Computed elastic constant C33 and volume per atom for crystals that contain tin

This table covers 7 crystals that contain tin. Its columns give the elastic constant C33 and volume per atom, computed with SevenNet-l3i5 using SevenNet.

```
crystal            C33 (GPa)  volume per atom (Å³)
SiSnC2 (P6_3mc)          346                  13.2
CeSnO4 (I4_1/amd)        249                  15.5
Ni6HgSn (R-3m)           236                  13.0
Ti3Mn3Sn2 (P-6m2)        168                  16.1
SiSn (NiAs type)          96                  23.1
ZnSnAs2 (I-42d)           69                  26.4
GeSn2C (R3m)              41                  20.5
```

Now compare the volume per atom with the elastic constant C33. Crystals whose volume per atom is larger mostly have a lower elastic constant C33. This is a tendency, not a strict rule. SiSnC2 and Ni6HgSn break the pattern. The volume per atom of SiSnC2 is larger: 13.2 Å³ against 13.0 Å³. But its elastic constant C33 is higher: 346 GPa against 236 GPa. In the table, ZnSnAs2 has the largest volume per atom. That value is 26.4 Å³. At the other end sits Ni6HgSn, with 13.0 Å³.